The change in volume per atom and substitution energy of copper-doped crystals

This table lists the change in volume per atom and substitution energy of 17 copper-doped crystals. All values were calculated with PBE in VASP.

| crystal | crystal structure | defect | change in volume (%) | substitution energy (eV) |
|---|---|---|---|---|
| Ta2Al5Ag | P4/mmm | Cu-doped, cell of 32 atoms | -1.19 | -0.87 |
| NiS | rock salt | Cu-doped, cell of 28 atoms | 0.63 | 0.10 |
| Au2P3 | C2/m | Cu-doped, cell of 30 atoms | -1.31 | 0.23 |
| Hg2TeSe | R3m | Cu-doped, cell of 28 atoms | -3.09 | 0.49 |
| Li2FeCoP2 | P-4m2 | Cu-doped, cell of 24 atoms | -1.83 | 1.09 |
| TiNiSn | I-4m2 | Cu-doped, +0.75% biaxial strain in the (001) plane, cell of 24 atoms | 0.35 | 1.14 |
| NbAl3Pt2 | Pmc2_1 | Cu-doped, cell of 24 atoms | -0.41 | 1.27 |
| Mg2ZnS3 | Immm | Cu-doped, cell of 30 atoms | 0.32 | 1.40 |
| CdAl2O4 | spinel | Cu-doped, cell of 28 atoms | -2.51 | 1.43 |
| Mg4ZrN4 | P-43m | Cu-doped, cell of 36 atoms | -0.47 | 1.81 |
| AlInCdO4 | Imma | Cu-doped, cell of 28 atoms | -1.32 | 1.88 |
| Zn2SiSnO6 | R3 | Cu-doped, cell of 40 atoms | -0.12 | 2.39 |
| Zn2SiO4 | I-42d | Cu-doped, cell of 28 atoms | -0.06 | 2.45 |
| MgZnO2 | P3m1 | Cu-doped, cell of 36 atoms | -0.13 | 2.59 |
| CoP3 | Im-3 | Cu-doped, cell of 32 atoms | 1.60 | 2.77 |
| MgZnSe2 | P6_3mc | Cu-doped, +1.2% biaxial strain in the (0001) plane, cell of 32 atoms | -0.60 | 2.87 |
| HfO2 | P4_2/nmc | Cu-doped, cell of 24 atoms | -1.94 | 11.84 |

Which crystal has the largest change in volume per atom? It is Cu-doped CoP3, at 1.60 %. The smallest belongs to Cu-doped Hg2TeSe, at -3.09 %. In this table, knowing the change in volume per atom of a crystal tells you little about its substitution energy. The two are not clearly linked. Each defect is neutral. The energy counts atoms as taken from or given to the pure elements.